**Films that contain phosphorus: calculated band gap, ionisation energy and mean nearest-neighbour distance**

Using GPAW with PBE, band gap, ionisation energy and mean nearest-neighbour distance were calculated for 18 films that contain phosphorus. The table gives the results.

```
crystal	crystal structure	film	band gap (eV)	ionisation energy (eV)	mean nearest-neighbour distance (Å)
LiPS3(110)	C2/m	22.5 Å	1.9	6.43	2.137
B6P(10-11)	R-3m	9.5 Å	0.0	5.76	1.756
Al3PN2(110)	Cmc2_1	10.1 Å	2.2	5.62	1.962
Na3PSe4(100)	P-42_1c	7.4 Å	2.0	5.62	2.496
Al2GaP3(11-20)	P3m1	5.8 Å	0.5	5.59	2.362
AlP(110)	zinc blende	5.8 Å	0.4	5.58	2.356
BP(10-10)	wurtzite	5.5 Å	1.0	5.47	1.885
In2AsP(001)	P2_13	3.7 Å	1.8	5.41	2.546
ZnGeP2(110)	I-42d	9.7 Å	0.8	5.35	2.335
AlIn2AsP2(100)	Imm2	8.3 Å	1.5	5.35	2.449
In5As2P3(100)	Imm2	4.3 Å	1.7	5.27	2.538
Li3PSe4(100)	I-42m	6.0 Å	1.9	5.21	2.316
InP(10-10)	wurtzite	14.5 Å	0.9	5.16	2.543
In3As2P(11-20)	P3m1	6.5 Å	0.6	5.02	2.612
In3SbAsP(010)	Cm	8.9 Å	0.9	4.88	2.626
P2Te3(010)	Pnma	5.8 Å	0.3	4.78	2.536
CaHfPN(11-20)	R3m	3.5 Å	1.9	4.58	2.235
K4BeAsP(11-20)	R3m	11.3 Å	0.5	2.67	2.697
```

No clear relation between band gap and mean nearest-neighbour distance shows up in this table. The band gap ranges from 0.0 eV for B6P(10-11) to 2.2 eV for Al3PN2(110).